Formation energy and band gap for a set of crystals of space group C2/m that contain bromine

Below are 7 crystals of space group C2/m that contain bromine. Their formation energy and band gap were calculated using rev-vdW-DF2 as implemented in Quantum ESPRESSO 7.5. The mean atomic mass is not a calculated result but follows from the formula.

| crystal | formation energy (eV/atom) | band gap (eV) | mean atomic mass (u) |
|---|---|---|---|
| SiSeBr2 | -0.2360 | 0.00 | 66.7 |
| CuBr2 | -0.5111 | 0.00 | 74.5 |
| CdSnI2Br2 | -0.9196 | 1.64 | 107.5 |
| CdSnBr4 | -1.0263 | 2.14 | 91.8 |
| SnPbBr4 | -1.0541 | 2.03 | 107.6 |
| AlTlBr4 | -1.1993 | 2.49 | 91.8 |
| ZrHfBr4Cl2 | -1.7159 | 0.00 | 82.5 |

Of the crystals listed, 3 contain tin. Their mean band gap is 1.94 eV, compared with 0.62 eV for the rest. The band gap generally follows the mean atomic mass: where one is higher, the other is usually larger. Compare SnPbBr4 and AlTlBr4: 107.6 u against 91.8 u for the mean atomic mass, but 2.03 eV against 2.49 eV for the band gap, so the band gap of SnPbBr4 is smaller despite its higher mean atomic mass.